Computed volume per atom, Young's modulus, transverse speed of sound and density of crystals that contain tantalum

Here is a table of 11 crystals that contain tantalum with their volume per atom, Young's modulus, transverse speed of sound and density, all calculated with SevenNet-0 in SevenNet 0.13.0. One caveat: whether all of these crystals can be made is not something this kind of calculation answers, and some exist only on paper.

| crystal | volume per atom (Å³) | Young's modulus (GPa) | transverse speed of sound (km/s) | density (g/cm³) |
|---|---|---|---|---|
| KNaTa2O6 (P4/mmm) | 12.86 | 267.75 | 3.994 | 6.71 |
| TaNbC2 (Imma) | 11.34 | 349.23 | 3.497 | 10.90 |
| TaNb3C2N2 (C2/m) | 11.22 | 273.91 | 3.289 | 9.46 |
| Na3LiTa4O12 (R32) | 11.94 | 170.93 | 3.110 | 6.90 |
| TaNbO4 (Pmmm) | 12.12 | 188.46 | 3.001 | 7.71 |
| TaNbC2 (P-6) | 12.25 | 221.53 | 2.824 | 10.09 |
| HfTa2NbO8 (Pmmm) | 12.32 | 157.22 | 2.592 | 8.55 |
| Ta3NbAl12 (Im-3m) | 16.00 | 49.19 | 1.659 | 6.23 |
| Ta2Co (I4/mcm) | 15.61 | 109.52 | 1.607 | 14.92 |
| TiTaW2 (P2/m) | 16.63 | 108.10 | 1.601 | 14.89 |
| TiTaW2 (P4mm) | 16.46 | 63.21 | 1.205 | 15.05 |

The Young's modulus is highest for TaNbC2 (Imma), with 349.23 GPa, and lowest for Ta3NbAl12, with 49.19 GPa. Crystals with a higher Young's modulus tend to have a higher transverse speed of sound as well, though this is a tendency rather than a strict rule.

TaNbC2 (P-6) and Na3LiTa4O12 are a case where the trend breaks. Although TaNbC2 (P-6) has the higher Young's modulus, at 221.53 GPa versus 170.93 GPa, its transverse speed of sound is lower, at 2.824 km/s versus 3.110 km/s. Another exception shows up when TiTaW2 (P2/m) is compared with Ta3NbAl12. The Young's modulus of TiTaW2 (P2/m) is higher, 108.10 GPa against 49.19 GPa, yet its transverse speed of sound is lower: 1.601 km/s for TiTaW2 (P2/m) and 1.659 km/s for Ta3NbAl12. The 3 crystals that contain carbon have a mean Young's modulus of 281.56 GPa, while the rest average 139.30 GPa.